### Volume per atom, density and elastic constant C11 for a set of crystals that contain zinc

The table lists the volume per atom, density and elastic constant C11 of 11 crystals that contain zinc. All values were calculated with PET-OMat-S in UPET 0.3.1.

| crystal | volume per atom (Å³) | density (g/cm³) | C11 (GPa) |
|---|---|---|---|
| NaZnH3 (cubic perovskite) | 10.01 | 3.0 | 77.5 |
| ZnBeS2 (P6_3mc) | 17.30 | 3.3 | 134.8 |
| Na2ZnGe (F-43m) | 19.85 | 3.8 | 48.8 |
| MgZn3Se4 (P-4m2) | 24.44 | 4.6 | 91.5 |
| CaZnTe2 (R-3m) | 28.48 | 5.3 | 53.5 |
| MgZn3Cd2O6 (P3m1) | 13.82 | 5.4 | 150.5 |
| ZnTe (wurtzite) | 29.57 | 5.4 | 70.8 |
| Zn5CuTe6 (P3m1) | 28.88 | 5.5 | 69.1 |
| Mn2ZnAg (P4/mmm) | 15.12 | 7.8 | 132.6 |
| Zn2AuPtGe2 (R3m) | 18.78 | 9.8 | 114.9 |
| Zn4CuRe3 (Im-3m) | 14.01 | 13.1 | 137.2 |

As a rule of thumb, a larger volume per atom comes with a lower elastic constant C11 in this table. Some crystals do not follow it. One exception is ZnBeS2. It has a larger volume per atom than NaZnH3 (17.30 Å³ against 10.01 Å³), but its elastic constant C11 is higher (134.8 GPa against 77.5 GPa).